# Table of basal-plane phonon-limited resistivity at 300 K and Drude plasma energy for crystals of three elements

This page collects calculated basal-plane phonon-limited resistivity at 300 K and Drude plasma energy for 15 crystals of three elements. The calculations were carried out in the unnamed plane-wave code at the PBEsol level.

| crystal | structure | basal-plane phonon-limited resistivity at 300 K (μΩ cm) | Drude plasma energy (eV) |
|---|---|---|---|
| BaMgGa | P4/nmm | 52.6 | 2.99 |
| TiMoC | I-4m2 | 42.7 | 3.15 |
| TiTaC2 | P4/mmm | 13.9 | 6.29 |
| VWN2 | P-6m2 | 14.4 | 5.42 |
| ZrGeSb | P4/nmm | 14.5 | 4.38 |
| NbAlC | R3m | 14.6 | 3.84 |
| TaAlCo2 | P4/mmm | 20.6 | 5.23 |
| HfMoC | P3m1 | 103.2 | 2.45 |
| Mo2BAs | P-6m2 | 23.8 | 4.15 |
| AlCo2Ge2 | P-3m1 | 10.5 | 4.05 |
| Ga2AsP | R-3m | 24.0 | 7.89 |
| Al3Ni2Ag | P4/mmm | 6.7 | 7.03 |
| LiTiS2 | P-3m1 | 58.6 | 3.90 |
| ScHfN2 | R-3m | 9.8 | 6.78 |
| WMoB | P3m1 | 14.5 | 5.48 |

The highest basal-plane phonon-limited resistivity at 300 K in the table is found for HfMoC (103.2 μΩ cm), the lowest for Al3Ni2Ag (6.7 μΩ cm). Crystals with a higher basal-plane phonon-limited resistivity at 300 K tend to have a lower Drude plasma energy. Ga2AsP and AlCo2Ge2 go against this. Although the basal-plane phonon-limited resistivity at 300 K of Ga2AsP (24.0 μΩ cm) is higher than that of AlCo2Ge2 (10.5 μΩ cm), a higher Drude plasma energy is obtained for Ga2AsP: 7.89 eV against 4.05 eV. Mo2BAs and Ga2AsP are almost alike in basal-plane phonon-limited resistivity at 300 K (23.8 μΩ cm, 24.0 μΩ cm) but clearly apart in Drude plasma energy (4.15 eV, 7.89 eV). The mean basal-plane phonon-limited resistivity at 300 K is 46.1 μΩ cm for the 4 crystals that contain molybdenum and 21.8 μΩ cm for all others.